## Table of minimum direct gap, effective hole mass and effective electron mass for crystals of space group P3m1 that contain oxygen

The table lists 13 crystals of space group P3m1 that contain oxygen. For each, it gives the minimum direct gap, effective hole mass and effective electron mass. All values were calculated with PBE in SIESTA 5.4.2. A separate method was used for the structures. They were relaxed with PBEsol first.

| crystal | minimum direct gap (eV) | hole mass (mₑ) | electron mass (mₑ) |
|---|---|---|---|
| HfSi2GeO8 | 4.108 | 1.742 | 0.7 |
| ZrSi2GeO8 | 4.088 | 1.808 | 0.7 |
| LaScO3 | 3.813 | 2.005 | 1.0 |
| La2YScO6 | 3.742 | 2.872 | 1.3 |
| Si2GeSnO8 | 3.053 | 2.164 | 0.7 |
| La2YAlO6 | 2.871 | 3.810 | 0.6 |
| ZrHfGeO6 | 2.299 | 0.998 | 1.1 |
| ZrHfTiO6 | 2.075 | 0.716 | 1.8 |
| Zn3BeO4 | 1.491 | 0.756 | 0.3 |
| MgZn5O6 | 1.230 | 0.676 | 0.2 |
| MgZnGe2O4 | 1.187 | 1.253 | 0.5 |
| MgZn2CdO4 | 0.637 | 0.757 | 0.2 |
| MgZnCd2O4 | 0.428 | 0.353 | 0.1 |

HfSi2GeO8 has the largest minimum direct gap in the table, at 4.108 eV. MgZnCd2O4 has the smallest, at 0.428 eV. Compare the effective hole mass with the minimum direct gap. Crystals with a larger effective hole mass mostly have a larger minimum direct gap too. This is a tendency, not a rule. La2YAlO6 and HfSi2GeO8 break this trend. La2YAlO6 has the larger effective hole mass of the two, 3.810 mₑ against 1.742 mₑ. Yet its minimum direct gap is smaller: 2.871 eV against 4.108 eV. Split the table into two groups. The 5 crystals that contain zinc have a mean minimum direct gap of 0.995 eV. The rest average 3.256 eV.